Values of elastic constant C33, elastic constant C12 and maximum zone-centre phonon frequency without LO shift calculated for crystals that contain hydrogen

Listed below are the elastic constant C33, elastic constant C12 and maximum zone-centre phonon frequency without LO shift of 11 crystals that contain hydrogen, as calculated with PBE using VASP 6.6.1.

| crystal | C33 (GPa) | C12 (GPa) | max. phonon at Γ, no LO shift (cm⁻¹) |
|---|---|---|---|
| CsRb3H2Br2 (I4/mmm) | 24.9 | 5 | 373.2 |
| Cs3HBr2 (P-6m2) | 25.2 | 7 | 488.8 |
| Na2HCl (R-3m) | 42.3 | 16 | 650.0 |
| Ca2HN (P-3m1) | 103.6 | 39 | 741.3 |
| RbNaHI (P4mm) | 24.6 | 5 | 748.8 |
| CsNaHI (P4mm) | 24.4 | 5 | 760.2 |
| Na2HCl (P4/mbm) | 82.2 | 5 | 809.2 |
| Sr2PH (P4/mmm) | 90.4 | 31 | 832.4 |
| CeCuSnH (P-3m1) | 92.2 | 58 | 1190.6 |
| YH2Cl (P6/mmm) | 214.9 | 31 | 1291.7 |
| GaH2F (P4/mmm) | 268.8 | 14 | 1687.1 |

The highest maximum zone-centre phonon frequency without LO shift in the table is found for GaH2F, at 1687.1 cm⁻¹, and the lowest for CsRb3H2Br2, at 373.2 cm⁻¹. The elastic constants C33 and maximum zone-centre phonon frequencies without LO shift in the table are broadly correlated: crystals with a higher elastic constant C33 mostly show a higher maximum zone-centre phonon frequency without LO shift. This trend is not followed by Cs3HBr2 and CsNaHI. For Cs3HBr2, the elastic constant C33 is 25.2 GPa and the maximum zone-centre phonon frequency without LO shift is 488.8 cm⁻¹, while for CsNaHI they are 24.4 GPa and 760.2 cm⁻¹. Thus the elastic constant C33 of Cs3HBr2 is higher, but its maximum zone-centre phonon frequency without LO shift is lower. The mean maximum zone-centre phonon frequency without LO shift amounts to 540.7 cm⁻¹ for the 3 crystals that contain caesium and to 993.9 cm⁻¹ for all other crystals in the table.